Table of maximum shift of a host atom and outward shift of the neighbours for germanium vacancies

The table lists 10 germanium vacancies with their maximum shift of a host atom and outward shift of the neighbours. We calculate all values with Tersoff in LAMMPS 22 Jul 2025.

\begin{tabular}{lrrrr}
\hline
crystal & crystal structure & defect & max. shift of a host atom (Å) & mean outward shift of neighbours (Å) \\
\hline
Si5Ge2 & R3m & Ge vacancy (site 1 of 4), cell of 41 atoms & 2.612 & -0.659 \\
SiGe2 & Pmn2\_1 & Ge vacancy (next to 4 Si), cell of 23 atoms & 2.598 & -0.671 \\
Si3Ge & R-3 & Ge vacancy, cell of 31 atoms & 1.157 & -0.387 \\
Si7Ge3 & Cm & Ge vacancy (site 3 of 3), cell of 29 atoms & 0.602 & -0.168 \\
Si2Ge & P-3m1 & Ge vacancy, −1.2\% biaxial strain in the (0001) plane, cell of 53 atoms & 0.241 & 0.057 \\
Si5Ge & P3m1 & Ge vacancy, cell of 23 atoms & 0.221 & 0.141 \\
SiGe & R-3m & Ge vacancy, cell of 51 atoms & 0.187 & 0.177 \\
SiGe13 & R3m & Ge vacancy (site 4 of 13), cell of 41 atoms & 0.179 & 0.133 \\
SiGe15 & Pm & Ge vacancy (site 2 of 15), cell of 31 atoms & 0.143 & 0.098 \\
SiGe7 & R3m & Ge vacancy (site 3 of 7), cell of 31 atoms & 0.107 & 0.085 \\
\hline
\end{tabular}

As a rule, a larger outward shift of the neighbours comes with a smaller maximum shift of a host atom. The rule is a tendency, not a law. The Ge vacancy in SiGe7 has an outward shift of the neighbours of 0.085 Å and a maximum shift of a host atom of 0.107 Å. The Ge vacancy in Si5Ge has a larger outward shift of the neighbours, 0.141 Å. Its maximum shift of a host atom, 0.221 Å, is nonetheless larger. This pair goes against the trend. The Ge vacancy in SiGe7 shows the smallest maximum shift of a host atom, 0.107 Å. The Ge vacancy in Si5Ge2 shows the largest, 2.612 Å.